### Volume per atom, Debye temperature and Young's modulus computed for crystals that contain titanium

The table lists volume per atom, Debye temperature and Young's modulus for 16 crystals that contain titanium, calculated with MACE-MPA-0 in MACE.

```
crystal           structure  volume per atom (Å³)  elastic Debye temperature (K)  Young's modulus (GPa)
TiWSi2                P-6m2                 14.65                          297.0                  104.9
TiFeP          half-Heusler                 13.74                          393.6                  118.8
TiNb3Al12             Im-3m                 15.79                          434.2                  121.1
Ti3Ta2WSi2               Pm                 15.84                          296.8                  131.3
TiTaAl3Co3             R-3m                 13.55                          405.2                  163.9
Ti3Ta2Ru5              P2/m                 15.03                          325.4                  175.2
TiAlCu                 Imma                 14.73                          496.5                  176.9
TiNbAl2Co2Pt2          Pmmm                 14.18                          352.8                  180.1
HfTiSiSnO8             Pmmm                 11.12                          602.0                  263.5
TiAl3Ru4              Im-3m                 13.93                          520.9                  285.3
TiWC                   P3m1                 12.38                          459.4                  291.6
Ti3Al2Mo3C4            P3m1                 12.33                          641.7                  301.3
Zr2Hf3TiN6               Cm                 11.56                          532.3                  343.8
TiWC2                  Pmm2                 10.46                          557.1                  358.5
TiNbWN3                  Pm                 10.15                          589.7                  386.0
HfTi2CN2               I4mm                 10.59                          700.9                  441.3
```

Where the volume per atom is larger, the Debye temperature is mostly lower. Compared with TiFeP, TiAlCu has the larger volume per atom (14.73 Å³ against 13.74 Å³), yet its Debye temperature of 496.5 K is higher than the 393.6 K of TiFeP.

Another exception: TiNb3Al12 exceeds TiWSi2 in volume per atom (15.79 Å³ against 14.65 Å³), while its Debye temperature of 434.2 K is higher than the 297.0 K of TiWSi2. The volume per atom hardly separates TiWSi2 (14.65 Å³) from TiAlCu (14.73 Å³), while the Debye temperature does, at 297.0 K and 496.5 K.